## Shear modulus, transverse speed of sound and volume per atom of crystals of three elements

Below you'll find the shear modulus, transverse speed of sound and volume per atom of 12 crystals of three elements. Everything was calculated in VASP 6.6.1 at the LDA level. The mean atomic mass follows directly from the chemical formula, so no calculation was needed for it.

\begin{tabular}{lrrrrr}
\hline
crystal & structure & mean atomic mass (u) & shear modulus (GPa) & transverse speed of sound (km/s) & volume per atom (Å³) \\
\hline
CrAl2Fe & P4/mmm & 40 & 98.1 & 4.2 & 12.095 \\
Ga4Sb3As & P-43m & 90 & 34.5 & 2.5 & 26.334 \\
GaBP2 & R3m & 36 & 84.1 & 4.7 & 15.337 \\
Ge2SeS & P4/mmm & 64 & 53.1 & 3.2 & 19.897 \\
PbTiO3 & cubic perovskite & 61 & 105.1 & 3.5 & 11.768 \\
AgPN2 & I-42d & 42 & 87.0 & 3.7 & 10.623 \\
BaZrO3 & cubic perovskite & 55 & 104.1 & 4.0 & 14.407 \\
Sn3PbS4 & Pm-3m & 86 & 34.1 & 2.4 & 23.585 \\
Mg3ZnSe4 & P4/mmm & 57 & 47.3 & 3.1 & 19.218 \\
SiPbO4 & Cmmm & 50 & 58.6 & 2.7 & 10.581 \\
LiTaO3 & cubic perovskite & 47 & 111.0 & 4.1 & 11.963 \\
Al3SbP2 & P3m1 & 44 & 39.2 & 3.5 & 22.788 \\
\hline
\end{tabular}

The highest shear modulus in the table belongs to LiTaO3, at 111.0 GPa, and the lowest to Sn3PbS4, at 34.1 GPa. Crystals with a larger volume per atom mostly have a lower shear modulus. It doesn't hold for BaZrO3 compared with SiPbO4. Its volume per atom is larger (14.407 Å³ against 10.581 Å³), yet its shear modulus, at 104.1 GPa, is higher than that of SiPbO4, at 58.6 GPa.